## Mean nearest-neighbour distance, density and band gap of crystals that contain fluorine

The table below lists the mean nearest-neighbour distance, density and band gap of 10 crystals that contain fluorine, calculated with LDA in GPAW. The mean atomic mass needs no calculation, since the formula alone fixes it.

```
crystal,structure,mean nearest-neighbour distance (Å),mean atomic mass (u),density (g/cm³),band gap (eV)
Sr2CaF6,P-3m1,2.368,36.6,4.237,6.84
Ag2ClF,P4/mmm,2.463,67.5,6.813,0.00
BeF2,fluorite,1.936,15.7,3.494,6.53
NbTeF2,P4/mmm,2.159,64.6,5.081,0.00
LiF,CsCl type,2.151,13.0,2.812,8.06
CsMnF3,cubic perovskite,2.289,49.0,5.383,1.05
YOF,R-3m,2.266,41.3,5.569,4.98
CsPbF3,cubic perovskite,2.554,79.4,6.281,2.22
K2HfWF12,Cmmm,1.975,41.8,4.421,2.27
CaLiF3,cubic perovskite,1.973,20.8,3.567,6.53
```

As a rule, the mean atomic mass goes down as the band gap goes up, though not in every case. CsPbF3 does not fit this tendency. Its band gap is larger than that of NbTeF2 (2.22 eV against 0.00 eV), yet its mean atomic mass is higher (79.4 u against 64.6 u). Band gaps calculated with LDA are usually smaller than measured ones. Measured volumes are usually a bit larger than those from LDA, so densities from LDA are usually a bit too high.